A table of crystals of space group P1: lattice parameter b and effective electron mass

For each of 7 crystals of space group P1, the table gives the lattice parameter b and effective electron mass, computed with r2SCAN+rVV10 using the VASP code.

```
crystal,b (Å),electron mass (mₑ)
SnPb2O4,5.8494,0.80
Ge4Sn4SeS7,7.5907,0.35
Ge4Sn4Se7S,7.8767,0.30
Ge2SeS,7.4157,0.27
Ge5Sn3Se8,6.0042,0.23
Sn8Se5S3,7.5876,0.21
Sn3Sb6Te7Se5,7.3444,0.18
```

For effective electron mass, SnPb2O4 sits at the upper end of the table with 0.80 mₑ and Sn3Sb6Te7Se5 at the lower end with 0.18 mₑ. There is no obvious pattern linking the effective electron mass to the lattice parameter b in this set.